Point defects in crystals that contain germanium: gap between filled and empty levels, maximum shift of a host atom and outward shift of the neighbours

The table lists the gap between filled and empty levels, maximum shift of a host atom and outward shift of the neighbours of 7 point defects in crystals that contain germanium, calculated with GFN1-xTB in tblite.

| crystal | crystal structure | defect | gap between filled and empty levels (eV) | max. shift of a host atom (Å) | mean outward shift of neighbours (Å) |
|---|---|---|---|---|---|
| Si2GeN4 | Imma | Si vacancy (6-fold site), cell of 27 atoms | 1.09 | 0.7 | 0.43 |
| GeC | – | C vacancy, sheet, cell of 31 atoms | 0.82 | 0.8 | -0.13 |
| SiGe2 | P3m1 | Si-on-Ge antisite (next to 3 Ge and 1 Si), +4.5% biaxial strain in the (0001) plane, cell of 24 atoms | 0.28 | 0.0 | -0.03 |
| SiGe5 | Cm | Si-on-Ge antisite (site 3 of 5), +1.5% biaxial strain in the (11-20) plane, cell of 24 atoms | 0.25 | 0.0 | -0.03 |
| SiGe4 | R-3m | Si-on-Ge antisite (site 4 of 4), cell of 30 atoms | 0.24 | 0.0 | -0.04 |
| Si3Ge5 | Pmm2 | Ge vacancy (site 2 of 4), +0.75% biaxial strain in the (100) plane, cell of 31 atoms | 0.00 | 0.2 | -0.13 |
| Si7Ge8Sn | Cm | Si vacancy (site 6 of 7), cell of 31 atoms | 0.00 | 0.3 | -0.17 |

Crystals with a larger outward shift of the neighbours mostly have a larger gap between filled and empty levels. Compare the Si-on-Ge antisite in SiGe5 and the C vacancy in GeC: the Si-on-Ge antisite in SiGe5 has the larger outward shift of the neighbours (-0.03 Å, -0.13 Å), but the smaller gap between filled and empty levels (0.25 eV, 0.82 eV).